Calculated ionisation energy, band gap and electron affinity of films that contain oxygen

For 12 films that contain oxygen, the table gives the ionisation energy, band gap and electron affinity. These are calculated values, obtained with HSEsol in the unnamed code. The atomic positions and cell shapes come from an earlier relaxation with PBEsol.

| crystal | crystal structure | film | ionisation energy (eV) | band gap (eV) | electron affinity (eV) |
|---|---|---|---|---|---|
| Cs2O(001) | Pnnm | 8.4 Å | 1.9 | 1.04 | 0.91 |
| InAgO2(11-20) | R-3m | 9.8 Å | 5.8 | 1.66 | 4.19 |
| MoO2(111) | – | 8 Å, O at the surface | 6.0 | 2.23 | 3.76 |
| NiWO4(001) | P2/c | 9.8 Å | 7.9 | 3.17 | 4.76 |
| MgZn3O4(11-20) | R3m | 6.4 Å | 6.8 | 3.28 | 3.55 |
| BaScIO2(100) | Cmcm | 6.0 Å | 7.0 | 3.36 | 3.64 |
| CuScO2(11-20) | P6_3/mmc | 8.0 Å | 4.8 | 3.41 | 1.44 |
| WTeO6(10-10) | R-3 | 5.9 Å | 9.8 | 3.45 | 6.38 |
| Mg3ZnO4(110) | P4/mmm | 6.3 Å | 5.7 | 3.90 | 1.85 |
| SiGeN2O(100) | P2_1 | 14.4 Å | 7.7 | 4.48 | 3.26 |
| SnSiO4(100) | I-4 | 7.9 Å | 9.7 | 4.79 | 4.95 |
| GdNbO4(001) | I4_1/a | 8.3 Å | 8.2 | 5.21 | 3.03 |

The ionisation energy ranges from 1.9 eV for Cs2O(001) up to 9.8 eV for WTeO6(10-10). As a rule of thumb, a higher ionisation energy goes with a larger electron affinity in this table, with some exceptions. One exception: GdNbO4(001) has a higher ionisation energy than InAgO2(11-20) (8.2 eV against 5.8 eV), while its electron affinity is smaller (3.03 eV against 4.19 eV).